# Point defects in crystals that contain cadmium compared by maximum gap near the Fermi level and change in volume per atom

This table holds maximum gap near the Fermi level and change in volume per atom for 7 point defects in crystals that contain cadmium. The values come from LAK calculations run in VASP.

```
crystal     crystal structure                                            defect  max. gap near the Fermi level (eV)  change in volume (%)
CdS               zinc blende                                           12.5% I                               1.564                 7.650
ZnCd2SeS2                Imm2                                            25% In                               1.235                 3.103
Cd4Se3S                 P-43m                        Br-doped, cell of 32 atoms                               1.280                 2.799
Mg3Zn2CdO6               P3m1                                           16.7% N                               0.973                 0.587
CdTe                 wurtzite  25% Mn, +1.6% biaxial strain in the (0001) plane                               1.087                -1.686
ZnCdO2                   P3m1                        Ga-doped, cell of 36 atoms                               0.291                -1.891
In2CdO4                spinel                                            25% Mg                               1.887                -3.779
```

No crystal here exceeds the maximum gap near the Fermi level of In2CdO4 with 25% Mg, which is 1.887 eV, and none falls below that of Ga-doped ZnCdO2, which is 0.291 eV. In this table, the maximum gap near the Fermi level and the change in volume per atom are not related in any clear way. For the 3 crystals that contain zinc, the mean maximum gap near the Fermi level is 0.833 eV. For all other crystals it is 1.454 eV.